## Calculated minimum direct gap, lattice parameter a and formation energy of crystals of space group P4mm

This table contains calculated minimum direct gap, lattice parameter a and formation energy for 6 crystals of space group P4mm. Method: PBE+D3(BJ). Program: Quantum ESPRESSO 7.5.

\begin{tabular}{lrrr}
\hline
crystal & minimum direct gap (eV) & a (Å) & formation energy (eV/atom) \\
\hline
Ba2SnPbH8 & 0.20 & 4.243 & -0.176 \\
NaBiO2 & 1.26 & 4.126 & -1.278 \\
TlSbO2 & 1.64 & 3.812 & -1.013 \\
AgSbO2 & 1.07 & 3.810 & -0.641 \\
LiSbO2 & 1.58 & 3.808 & -1.537 \\
LiAsO2 & 1.57 & 3.653 & -1.335 \\
\hline
\end{tabular}

The largest lattice parameter a in the table belongs to Ba2SnPbH8 (4.243 Å), the smallest lattice parameter a to LiAsO2 (3.653 Å). The table shows a tendency for the formation energy to be higher in crystals whose lattice parameter a is larger. Against the trend, NaBiO2, although its lattice parameter a (4.126 Å) is larger than that of AgSbO2 (3.810 Å), has a formation energy of -1.278 eV/atom, which is lower than the -0.641 eV/atom of AgSbO2. For AgSbO2 and LiSbO2, the lattice parameter a is 3.810 Å and 3.808 Å respectively, nearly the same, whereas the formation energy is -0.641 eV/atom and -1.537 eV/atom. Mean lattice parameter a: 3.810 Å for the 3 crystals that contain antimony, 4.007 Å for the rest.